Using SevenNet at the SevenNet-0 level, I obtained the elastic constant C12, elastic constant C44 and maximum zone-centre phonon frequency without LO shift for 7 crystals that contain titanium, as tabulated below.

```
crystal     structure  C12 (GPa)  C44 (GPa)  max. phonon at Γ, no LO shift (cm⁻¹)
TiTaPb2O6       Fm-3m     116.30         64                                749.89
HfTiCN         P4/mmm     276.49        107                                601.95
ZrTiCrN3         I4mm     288.39         63                                547.26
CaTiBePb2      P4/nmm      54.40         15                                432.79
TiNbFe4         F-43m     105.47         57                                326.44
ZrHf2TiSe8      I-42m      73.73          4                                235.88
TiTaW2           P4mm     181.94         13                                216.90
```

In terms of elastic constant C44, HfTiCN (107 GPa) and ZrHf2TiSe8 (4 GPa) mark the two ends of the set. In general, the elastic constant C44 is higher where the maximum zone-centre phonon frequency without LO shift is higher, although the trend is not strict. Compare TiTaPb2O6 and HfTiCN. The maximum zone-centre phonon frequency without LO shift of TiTaPb2O6 is higher (749.89 cm⁻¹ against 601.95 cm⁻¹), but its elastic constant C44 is lower (64 GPa against 107 GPa), contrary to the tendency.